The table lists the densities of states near the Fermi level of 12 crystals that contain aluminium, calculated with PBEsol+D3 in GPAW. The geometries came from an earlier relaxation with r2SCAN. The mean atomic mass column followed directly from each formula and was not calculated. Not all of these crystals are necessarily obtainable in practice, and some are purely hypothetical. Calculations of this kind did not settle that question.

\begin{tabular}{lrrr}
\hline
crystal & structure & DOS within 0.2 eV of the Fermi level (states/eV per atom) & mean atomic mass (u) \\
\hline
Al3Cu2 & P-3m1 & 0.257 & 41.6 \\
Al5Cu4Ag & C2/m & 0.207 & 49.7 \\
Al2Ga2SbN3 & Pm & 0.096 & 44.6 \\
AlGaBi2 & R3m & 0.050 & 128.7 \\
AlGa3P2N2 & Cm & 0.035 & 40.8 \\
AlGa3As3N & Pmm2 & 0.032 & 59.4 \\
AlGa3Sb3N & Pmm2 & 0.139 & 76.9 \\
Al3SbPN & Cm & 0.157 & 41.3 \\
AlCu2Sn3 & Fmm2 & 0.375 & 85.0 \\
BaAl3Cu & I4mm & 0.457 & 56.4 \\
Al5Cd3 & P2/m & 0.365 & 59.0 \\
Mg2AlTl & F-43m & 0.425 & 70.0 \\
\hline
\end{tabular}

The density of states near the Fermi level was highest for BaAl3Cu, with 0.457 states/eV per atom, and lowest for AlGa3As3N, with 0.032 states/eV per atom. Sorting by the mean atomic mass did not bring the density of states near the Fermi level into any clear order here. For Al3Cu2 the mean atomic mass was 41.6 u and the density of states near the Fermi level 0.257 states/eV per atom. For AlGa3P2N2 the mean atomic mass was close, at 40.8 u, but the density of states near the Fermi level was 0.035 states/eV per atom.